### Results for crystals that contain tellurium: transverse speed of sound, Young's modulus and elastic constant C33

Each of the 15 crystals that contain tellurium below is given with its transverse speed of sound, Young's modulus and elastic constant C33. These were calculated with PET-MAD-S 1.6+D3(BJ) in UPET. Calculations of this kind do not show whether all of these crystals can be made. Some exist only on paper.

| crystal | transverse speed of sound (km/s) | Young's modulus (GPa) | C33 (GPa) |
|---|---|---|---|
| Zn2Cd3Te3S2 (R3m) | 1.52 | 34.81 | 92.0 |
| Cd2TeSe (R3m) | 1.57 | 37.96 | 70.8 |
| ZnHgTeSe (R3m) | 1.58 | 46.28 | 92.5 |
| ZnCd4Te3Se2 (R3m) | 1.63 | 41.05 | 78.5 |
| AlCd2AgTe4 (I-42m) | 1.56 | 37.07 | 53.4 |
| Zn4Hg4Te5S3 (P3m1) | 1.63 | 47.85 | 102.1 |
| ZnTe (wurtzite) | 2.06 | 62.48 | 98.7 |
| HgTe (P3_221) | 1.23 | 31.81 | 44.7 |
| Cd4Hg2TeS5 (P3m1) | 1.51 | 37.41 | 84.6 |
| Mg5Te4S (I-4m2) | 1.98 | 37.78 | 49.5 |
| Zn2Cd3Te5 (R3m) | 1.69 | 43.71 | 79.3 |
| In3CuP2Te2 (P-4m2) | 2.10 | 63.91 | 78.2 |
| HgTe (wurtzite) | 1.29 | 35.53 | 76.2 |
| ZnTe (R3m) | 2.05 | 62.14 | 96.4 |
| Mg2TeS (P3m1) | 2.39 | 47.95 | 74.6 |

Mg2TeS has the highest transverse speed of sound in the table, 2.39 km/s. HgTe (P3_221) has the lowest transverse speed of sound, 1.23 km/s. In general, the higher the Young's modulus, the higher the transverse speed of sound. One exception is ZnHgTeSe against Mg5Te4S. ZnHgTeSe has the higher Young's modulus (46.28 GPa against 37.78 GPa), but its transverse speed of sound is lower: 1.58 km/s against 1.98 km/s. ZnTe (wurtzite) and Mg2TeS break the tendency too. ZnTe (wurtzite) has the higher Young's modulus, 62.48 GPa against 47.95 GPa. Yet its transverse speed of sound is lower: 2.06 km/s against 2.39 km/s. The 5 crystals that contain mercury have a mean transverse speed of sound of 1.45 km/s. The rest average 1.85 km/s. Cd4Hg2TeS5 and Mg5Te4S have nearly the same Young's modulus, 37.41 GPa and 37.78 GPa. Their transverse speed of sound differs clearly, 1.51 km/s against 1.98 km/s.